For 6 fluorine-doped crystals that contain oxygen, the substitution energy and gap between filled and empty levels were calculated with PBE using VASP, and the results are given below.

| crystal | crystal structure | defect | substitution energy (eV) | gap between filled and empty levels (eV) |
|---|---|---|---|---|
| MgSiO3 | R3c | F-doped, cell of 40 atoms | 2.5 | 0.32 |
| SnSO | P2_13 | F-doped, cell of 48 atoms | -1.2 | 0.00 |
| TaNbO5 | P2_1/m | F-doped, cell of 28 atoms | 0.2 | 0.00 |
| YAuO2 | P6_3/mmc | F-doped, −1.5% biaxial strain in the (0001) plane, cell of 32 atoms | 0.9 | 0.02 |
| NaTi2BiO6 | C2/m | F-doped, cell of 30 atoms | 0.4 | 0.36 |
| GaInO3 | Cm | F-doped, cell of 30 atoms | -0.3 | 0.00 |

A larger gap between filled and empty levels generally went together with a higher substitution energy. F-doped NaTi2BiO6 and F-doped MgSiO3 did not follow this tendency. F-doped NaTi2BiO6 had the larger gap between filled and empty levels of the two (0.36 eV against 0.32 eV), but its substitution energy of 0.4 eV was lower than the 2.5 eV of F-doped MgSiO3.

Defect energies were given for neutral defects, with atoms exchanged with the pure elements.